## Computed density and mean nearest-neighbour distance for crystals that contain oxygen

The table lists the density and mean nearest-neighbour distance of 7 crystals that contain oxygen, calculated with PET-OMat-S in UPET.

```
crystal    structure  density (g/cm³)  mean nearest-neighbour distance (Å)
GeO2            Pbcn              6.1                                1.898
ZrHf2SiO8       Amm2              7.5                                1.920
MnPbO4          Cmmm              7.4                                1.981
TiIr2WO8        Immm              9.2                                1.994
CaMoSnO6        P312              4.7                                2.013
KW3O9           P6mm              6.4                                2.048
LaRu2SbO6         R3              7.5                                2.103
```

The mean nearest-neighbour distance of LaRu2SbO6, 2.103 Å, is the largest in the table, and that of GeO2, 1.898 Å, is the smallest. The values of density and mean nearest-neighbour distance in the table appear unrelated.